Minimum direct gap and effective hole mass computed for crystals that contain tin

Using the unnamed code at the r2SCAN level, we obtain the minimum direct gap and effective hole mass for 10 crystals that contain tin. The table below summarizes them. The crystal structures used here come from an earlier relaxation with rVV10.

```
crystal            minimum direct gap (eV)  hole mass (mₑ)
GeSnS2 (Pmn2_1)                       1.42             0.4
ZrSn3Se8 (P-3m1)                      1.05             0.5
Ge3SnSe2S2 (Pm)                       1.29             0.6
GeSnS2 (Pmc2_1)                       1.55             0.6
Sn2S3 (Pnma)                          0.77             0.8
ZnSn3O4 (P4mm)                        1.97             0.8
CdSn3O4 (P4mm)                        1.53             0.9
MgSn3O4 (P4mm)                        2.14             0.9
HfGe3Sn2O9 (P4mm)                     2.46             1.5
GeSnF4 (P2_1)                         4.56             2.6
```

Crystals with a larger effective hole mass mostly have a larger minimum direct gap as well. Compare Sn2S3 with GeSnS2 (Pmn2_1). The effective hole mass of Sn2S3 is larger (0.8 mₑ against 0.4 mₑ), while its minimum direct gap is smaller (0.77 eV against 1.42 eV). A comparison of CdSn3O4 with ZnSn3O4 gives one more exception. The effective hole mass is larger for CdSn3O4 (0.9 mₑ) than for ZnSn3O4 (0.8 mₑ), but the minimum direct gap is smaller for CdSn3O4 (1.53 eV) than for ZnSn3O4 (1.97 eV).